The following table collects calculated substitution energy, change in volume per atom and maximum gap near the Fermi level for 11 point defects in crystals that contain germanium. We obtain them with r2SCAN+rVV10 in the unnamed code.

| crystal | crystal structure | defect | substitution energy (eV) | change in volume (%) | max. gap near the Fermi level (eV) |
|---|---|---|---|---|---|
| GeO2 | P4_12_12 | Ag-doped, cell of 24 atoms | 8.3 | 6.5 | 1.81 |
| BaGeB2O6 | R-3 | P-doped, cell of 40 atoms | 7.0 | 3.7 | 1.88 |
| Al6Ge5 | R-3c | Sn-doped, cell of 44 atoms | 1.0 | 1.3 | 0.48 |
| Ge2As2Te5 | P-3m1 | Sn-doped, cell of 36 atoms | -0.3 | 1.2 | 0.29 |
| GeSn3O8 | C2/m | Sb-doped, cell of 48 atoms | 1.9 | 0.9 | 1.54 |
| GeS | Pnma | Se-doped, cell of 32 atoms | 0.3 | 0.8 | 1.26 |
| GeSe | Pnma | Zn-doped, cell of 32 atoms | -0.4 | 0.8 | 1.15 |
| Zn2GeSnAs4 | I-4 | Pb-doped, cell of 40 atoms | 0.7 | 0.5 | 0.43 |
| GeSnSeS | Pm | In-doped, cell of 32 atoms | -0.3 | 0.3 | 0.51 |
| GeSe2 | I-42d | Sn-doped, cell of 48 atoms | 1.1 | -0.1 | 1.32 |
| Ge4Sb2Te7 | R-3m | Bi-doped, cell of 52 atoms | 0.9 | -0.3 | 0.32 |

The lowest substitution energy belongs to Zn-doped GeSe (-0.4 eV), the highest substitution energy to Ag-doped GeO2 (8.3 eV). In most cases, a crystal with a larger maximum gap near the Fermi level also shows a higher substitution energy. Zn-doped GeSe runs against this tendency: its maximum gap near the Fermi level is larger than that of Bi-doped Ge4Sb2Te7 (1.15 eV against 0.32 eV), yet its substitution energy is lower (-0.4 eV against 0.9 eV). The comparison of Se-doped GeS with Sn-doped Al6Ge5 shows the same kind of departure. With 1.26 eV against 0.48 eV, Se-doped GeS has the larger maximum gap near the Fermi level, but its substitution energy of 0.3 eV is lower than that of Sn-doped Al6Ge5, which is 1.0 eV. Splitting the table, we find a mean substitution energy of 5.7 eV for the 3 crystals that contain oxygen and of 0.4 eV for all others. All defects here carry no charge, and their energies assume that atoms are exchanged with the pure elements.